We calculated the bulk modulus, elastic constant C13 and mean nearest-neighbour distance of 15 crystals of four elements. The method was SevenNet-0. The program was SevenNet. The results are collected in the table below.

```
crystal      structure  bulk modulus (GPa)  C13 (GPa)  mean nearest-neighbour distance (Å)
KAuSeO6           P312                51.7       19.8                                 1.97
Cd7HgTe2S6        P3m1                44.3       32.6                                 2.61
Zn2CdHgS4         P3m1                56.1       37.7                                 2.42
MnAlInCu          P4mm                87.3       76.9                                 2.64
SrSn2PbO6       P4/mmm               144.3       81.4                                 2.23
Sr2ZrTaO6       P4/mmm               160.0       84.1                                 2.22
MgIn2SnO6        P-6m2               132.7       88.3                                 2.05
Zr4AlInC2        P-6m2               119.2       94.3                                 2.51
KHf2BiO6        P4/mmm               165.5      102.7                                 2.22
MnFeCo3Ni3       P-4m2               125.8      106.0                                 2.47
Mg2SiSnN4          I-4               139.2      116.3                                 1.90
Hf3Co3Si2Ge      P-62m               166.6      143.6                                 2.51
FeCo2MoP2        P-62m               180.6      144.6                                 2.24
CoNiRu2Si8        R-3m               149.0      149.9                                 2.35
Al4NiRhIr2        P4mm               185.2      161.5                                 2.58
```

There is a tendency in the table. Crystals with a higher bulk modulus generally show a higher elastic constant C13. It holds for most crystals, but not necessarily for all. The trend has exceptions, and Sr2ZrTaO6 and MnFeCo3Ni3 are one example. Sr2ZrTaO6 has a higher bulk modulus than MnFeCo3Ni3 (160.0 GPa versus 125.8 GPa). Still, the elastic constant C13 of Sr2ZrTaO6 is lower (84.1 GPa versus 106.0 GPa).

The same kind of exception appears with SrSn2PbO6 and Zr4AlInC2. With 144.3 GPa, SrSn2PbO6 has the higher bulk modulus of the two, since Zr4AlInC2 has 119.2 GPa. Its elastic constant C13, however, is lower. It is 81.4 GPa for SrSn2PbO6 and 94.3 GPa for Zr4AlInC2. Let us start with the bulk modulus. Al4NiRhIr2 has the highest bulk modulus in the table, at 185.2 GPa. Cd7HgTe2S6 has the lowest, at 44.3 GPa.